Consider the 9 crystals that contain beryllium in the table below, whose density, Poisson's ratio, shear modulus and mean nearest-neighbour distance have been obtained from SevenNet-0+D3(BJ) calculations run in SevenNet.

\begin{tabular}{lrrrr}
\hline
crystal & density (g/cm³) & Poisson's ratio & shear modulus (GPa) & mean nearest-neighbour distance (Å) \\
\hline
BeCl2 (Ibam) & 2.0 & 0.215 & 7 & 2.0244 \\
BeBrCl (Ima2) & 2.8 & 0.229 & 7 & 2.0734 \\
BeBr2 (Ibam) & 3.6 & 0.250 & 10 & 2.1914 \\
Be2HgSeS2 (Imm2) & 5.6 & 0.295 & 30 & 2.1911 \\
Be4CdSe5 (I-4m2) & 4.8 & 0.330 & 26 & 2.2673 \\
ZnBe2Cd3S6 (P1) & 4.3 & 0.337 & 25 & 2.2297 \\
ZnBe2Cd3Se6 (P1) & 5.3 & 0.351 & 20 & 2.3580 \\
ZnBe2Cd3O6 (P1) & 6.0 & 0.367 & 35 & 1.8251 \\
Zn2BeCdTe2Se2 (Cmm2) & 5.5 & 0.370 & 16 & 2.4057 \\
\hline
\end{tabular}

As a rule, though not without exceptions, a higher shear modulus goes together with a higher density in this table. One exception is Be4CdSe5 compared with Zn2BeCdTe2Se2. Its shear modulus of 26 GPa exceeds the 16 GPa of Zn2BeCdTe2Se2, while its density of 4.8 g/cm³ is lower than the 5.5 g/cm³ of Zn2BeCdTe2Se2. Averaging the shear modulus over the 5 crystals that contain cadmium gives 24 GPa, compared with 14 GPa for the rest. Along ZnBe2Cd3O6 35 GPa, ZnBe2Cd3S6 25 GPa, ZnBe2Cd3Se6 20 GPa, where only one element is exchanged for its heavier neighbour in the same group, the shear modulus goes down each time.